Mean nearest-neighbour distance, density and formation energy for a set of crystals that contain zinc

This table summarizes mean nearest-neighbour distance, density and formation energy of 9 crystals that contain zinc, as computed at the SevenNet-l3i5 level with SevenNet.

| crystal | structure | mean nearest-neighbour distance (Å) | density (g/cm³) | formation energy (eV/atom) |
|---|---|---|---|---|
| MgZnO2 | P-4m2 | 1.99 | 4.1 | -2.023 |
| ZnBeO2 | P3m1 | 1.74 | 4.6 | -1.938 |
| Li2ZnGeO4 | C2/m | 1.99 | 4.8 | -1.759 |
| MgZnO2 | P4/mmm | 2.15 | 5.1 | -2.002 |
| MgZn3CdO5 | Cm | 2.02 | 5.2 | -1.573 |
| Zn6TeSe2S3 | P4/mmm | 2.56 | 5.6 | -0.372 |
| ZnPbTe2 | P3m1 | 2.80 | 5.9 | -0.343 |
| ZnCoRuGe | F-43m | 2.56 | 9.6 | -0.142 |
| ZnAu | CsCl type | 2.77 | 13.4 | -0.217 |

We find the lowest formation energy for MgZnO2 (P-4m2), -2.023 eV/atom, and the highest for ZnCoRuGe, -0.142 eV/atom. Where the density is higher, the formation energy is usually higher too.

Compared with ZnBeO2, MgZnO2 (P4/mmm) has a higher density (5.1 g/cm³ versus 4.6 g/cm³) and yet a lower formation energy (-2.002 eV/atom versus -1.938 eV/atom). The 5 crystals that contain oxygen have a mean formation energy of -1.859 eV/atom, the others -0.269 eV/atom.